The values in this table come from LDA calculations in GPAW and cover the density and lattice parameter a of 13 crystals of space group Pm-3m that contain oxygen. The formula alone fixes the mean atomic mass, so this column is not a calculated result.

```
crystal  density (g/cm³)  a (Å)  mean atomic mass (u)
Lu4O               11.80   4.65                143.18
Ba3PbO              6.80   5.37                127.04
Y4O                 5.53   4.81                 74.32
Ca3PbO              5.36   4.74                 68.69
SrCd3O4             7.61   4.74                 61.11
NbO                 7.61   4.15                 54.45
Ti4O                5.11   4.07                 41.49
CaZn3O4             6.06   4.35                 37.53
MgZn3O4             6.40   4.20                 35.56
Ca3ZnO4             4.23   4.61                 31.20
Mg3CdO4             5.06   4.34                 31.17
Mg3ZnO4             4.62   4.17                 25.29
Mg3SiO              2.74   4.14                 23.40
```

Crystals with a higher mean atomic mass mostly have a larger lattice parameter a as well. Counter to this tendency, the lattice parameter a of NbO (4.15 Å) is smaller than that of Ca3ZnO4 (4.61 Å), even though the mean atomic mass of NbO is higher (54.45 u vs 31.20 u). A further exception is Ti4O. Compared with Mg3CdO4, it shows a higher mean atomic mass (41.49 u versus 31.17 u) but a lattice parameter a that is smaller (4.07 Å versus 4.34 Å). For the 4 crystals that contain magnesium, the mean lattice parameter a comes to 4.21 Å. The remaining crystals average 4.61 Å.

Measured volumes are usually slightly larger than those from LDA, so LDA densities are usually slightly too high.